# Results for crystals that contain aluminium: elastic constant C13, longitudinal speed of sound and elastic constant C12

Here we look at 9 crystals that contain aluminium. For each one the table gives elastic constant C13, longitudinal speed of sound and elastic constant C12, calculated with r2SCAN+D3(BJ)-ATM using the unnamed plane-wave code.

```
crystal    structure  C13 (GPa)  longitudinal speed of sound (km/s)  C12 (GPa)
Al2SbAs         P3m1         34                               5.355       39.4
GaAlAs2        P-4m2         55                               5.526       27.0
Ba2AlSbO6     P4/mmm        103                               6.776      105.1
Ba2NbAlO6     P4/mmm        112                               7.161      111.2
Al3AsP2         P3m1         44                               7.326       54.9
La2YAl3O9      P-3m1        105                               8.137      121.2
ScAlO3           R3c        101                               9.181      185.2
AlBPN           P3m1         59                              10.744       85.3
Al2O3           R-3c        122                              10.980      165.0
```

On the whole, a higher elastic constant C12 goes with a higher longitudinal speed of sound in this table. A few crystals may not follow this. Ba2AlSbO6 and Al3AsP2 go against this tendency. Ba2AlSbO6 has the higher elastic constant C12 of the two (105.1 GPa and 54.9 GPa), but its longitudinal speed of sound of 6.776 km/s is lower than that of Al3AsP2, which is 7.326 km/s. Of all the crystals here, Al2O3 has the highest longitudinal speed of sound, with 10.980 km/s. The lowest longitudinal speed of sound is found for Al2SbAs, with 5.355 km/s.